Calculated values of elastic constant C12, elastic constant C33 and formation energy, crystals that contain cadmium

The following 12 crystals that contain cadmium were calculated with PET-MAD-S 1.6 in UPET 0.3.1. The table gives their elastic constant C12, elastic constant C33 and formation energy.

```
crystal      structure  C12 (GPa)  C33 (GPa)  formation energy (eV/atom)
Mg2Zn3CdTe6       P3m1         27         75                     −0.7389
CdPbTeSe          P3m1         29         37                     −0.5080
CaCdPF          P4/nmm         31         78                     −1.9546
Cd2AsI            R-3m         35         76                     −0.3607
Cd8Te4Se3S        P3m1         35         72                     −0.6533
Cd4BiAsCl2        P3m1         38         25                     −0.4088
MgZn4Cd3Se8       P3m1         39        101                     −0.8789
Cd6Se5S           P3m1         40         78                     −0.7711
Cd2NF            P-3m1         70        176                     −0.5532
AlCdS2F         P4/mmm         99        246                     −1.4776
CdSiPb        P6_3/mmc        102         84                      0.4650
CdCuPF           P-6m2        121        145                     −0.7426
```

Ranked by elastic constant C12, the crystals largely follow the same ranking in elastic constant C33, but the match is not exact. Cd4BiAsCl2 is an exception to this: its elastic constant C12 is higher than that of Mg2Zn3CdTe6 (38 GPa against 27 GPa), yet its elastic constant C33 is lower (25 GPa against 75 GPa).

The tendency also fails for CdSiPb relative to Cd2NF. The elastic constant C12 of CdSiPb is higher (102 GPa compared with 70 GPa), whereas its elastic constant C33 is lower, with 84 GPa compared with 176 GPa. Averaged over the 4 crystals that contain fluorine, the elastic constant C33 is 161 GPa. For the rest of the table the mean is 68 GPa.